We calculated the elastic constant C12 and longitudinal speed of sound of 15 crystals of space group P4/nmm with PET-OMat-S, using UPET 0.3.1. The results are collected in the table. The mean atomic mass in the table is not a result of the calculations. It follows directly from the formula.

```
crystal,C12 (GPa),longitudinal speed of sound (km/s),mean atomic mass (u)
ZrSiS,77.92,7.2,50.5
TiTaCu,135.75,4.4,97.5
LaPdSb2,35.79,3.5,122.2
MnZnGe,92.75,4.9,64.3
CoCu,75.69,5.3,61.2
LaClO,46.79,4.6,63.5
NaScInHg,16.36,3.3,95.8
WSiGe,135.78,5.7,94.9
ZnCr4Ga,25.98,4.8,57.2
NiPd,117.50,5.0,82.6
NaZnAs,14.96,3.8,54.4
NaCuS,24.33,4.7,39.5
CaMnPb,16.57,3.4,100.7
YTiGa,69.07,4.6,68.8
NbRuN,264.41,7.1,69.3
```

Of the crystals in the table, NbRuN has the highest elastic constant C12 (264.41 GPa) and NaZnAs the lowest (14.96 GPa). If one sorts the crystals by longitudinal speed of sound, the elastic constant C12 mostly increases along with it: a higher longitudinal speed of sound tends to come with a higher elastic constant C12.

Compare CoCu with TiTaCu. The longitudinal speed of sound of CoCu is higher (5.3 km/s against 4.4 km/s), while its elastic constant C12 is lower (75.69 GPa against 135.75 GPa), contrary to the tendency. Averaged over the 3 crystals that contain sodium, the elastic constant C12 is 18.55 GPa. The remaining crystals give a mean of 91.17 GPa. Although ZrSiS and NbRuN agree closely in longitudinal speed of sound (7.2 km/s, 7.1 km/s), they differ clearly in elastic constant C12 (77.92 GPa, 264.41 GPa).